I calculated the shear modulus, Poisson's ratio and elastic constant C11 of 12 crystals that contain germanium with PBEsol. The program used was Quantum ESPRESSO 7.5. The results are collected in the table.

```
crystal       structure  shear modulus (GPa)  Poisson's ratio  C11 (GPa)
ZrGeO4            I-4m2                 55.0           0.3616     308.20
ZrGeC2             P3m1                 53.9           0.3388     252.38
HfPdGe     half-Heusler                 59.7           0.3240     202.40
ZrSiGe4N8           R3m                113.8           0.2864     411.05
LiAlGeO4            I-4                 34.2           0.2586      80.87
Sr3GeSe4          Pm-3m                 28.4           0.2539     115.27
SiGe               R-3m                 56.1           0.2195     163.91
GeSnTe2          P4/mmm                 36.4           0.2162      99.68
GeTe                R3m                 33.5           0.1977     106.70
SrAlGeH            P3m1                 42.4           0.1813     144.39
GeTe          rock salt                 45.8           0.1811     174.06
GeSiC2              R3m                148.4           0.1790     426.23
```

In most cases, a higher shear modulus goes with a higher elastic constant C11. One exception can be seen when HfPdGe is compared with ZrGeO4. HfPdGe has the higher shear modulus, 59.7 GPa against 55.0 GPa. But its elastic constant C11 is lower, 202.40 GPa against 308.20 GPa.

Likewise, LiAlGeO4 and Sr3GeSe4 go against the tendency. The shear modulus is higher for LiAlGeO4 (34.2 GPa) than for Sr3GeSe4 (28.4 GPa). The elastic constant C11 of LiAlGeO4 (80.87 GPa) is nevertheless lower than that of Sr3GeSe4 (115.27 GPa). Of all crystals in the table, GeSiC2 has the highest shear modulus, at 148.4 GPa. Sr3GeSe4 has the lowest shear modulus, at 28.4 GPa.